Sheets that contain chromium: maximum atomic spin moment and energy above the bulk

This entry collects maximum atomic spin moment and energy above the bulk of 13 sheets that contain chromium. We calculated everything with PBE+D3(BJ), using GPAW 26.7.0.

| crystal | form | max. spin moment of an atom (μB) | energy above the bulk (J/m²) |
|---|---|---|---|
| NbCrS4 | 2 layers | 0.63 | 0.577 |
| CrWGe2Te6 | 2 layers | 2.83 | 0.529 |
| Cr2SiGeTe6 | single layer | 2.83 | 0.435 |
| Mn3CrO8 | single layer | 2.82 | 0.270 |
| CrNiO4 | 2 layers | 1.82 | 0.347 |
| Mn2CrO6 | single layer | 2.78 | 0.261 |
| CrGeTe3 | 2 layers | 2.82 | 0.455 |
| CrI2 | single layer | 3.44 | 0.279 |
| CrCo3O8 | single layer | 1.32 | 0.313 |
| CrI3 | single layer | 2.81 | 0.266 |
| VCrS4 | single layer | 1.85 | 0.553 |
| CrSiTe3 | 2 layers | 2.82 | 0.447 |
| CrMoGe2Te6 | 2 layers | 2.85 | 0.506 |

The energy above the bulk runs from 0.261 J/m² for Mn2CrO6 up to 0.577 J/m² for NbCrS4. Energy above the bulk and maximum atomic spin moment look unrelated in this set, at least as far as we can tell from the table. Splitting the table: the 4 crystals that contain oxygen average 0.298 J/m² in energy above the bulk, the rest 0.450 J/m².